Films with (010) faces, calculated electron affinity, band gap and ionisation energy

This table holds calculated values of the electron affinity, band gap and ionisation energy for 7 films with (010) faces. All calculations used LDA and were run in CP2K. The geometries used here come from an earlier relaxation with r2SCAN.

```
crystal	crystal structure	film	electron affinity (eV)	band gap (eV)	ionisation energy (eV)
V2O5(010)	Pmmn	11.7 Å	5.8	1.070	6.894
In3BiS6(010)	P2_1/m	7.7 Å	5.0	1.136	6.154
InAgS2(010)	Pna2_1	8.2 Å	4.8	1.166	6.014
V2Mn2O7(010)	C2/m	12.8 Å	4.7	0.448	5.153
AlGa3P2N2(010)	Cm	7.0 Å	4.0	1.562	5.591
Al4As3P(010)	Cm	4.0 Å	3.8	2.043	5.838
TlAgSe(010)	Pnma	4.6 Å	3.4	0.816	4.176
```

As a rule, the electron affinity tends to be larger where the ionisation energy is higher. Compare Al4As3P(010) and V2Mn2O7(010): Al4As3P(010) has a higher ionisation energy, 5.838 eV against 5.153 eV, and still its electron affinity of 3.8 eV is smaller than the 4.7 eV of V2Mn2O7(010). Of all entries, V2O5(010) has the largest electron affinity (5.8 eV), while TlAgSe(010) has the smallest (3.4 eV).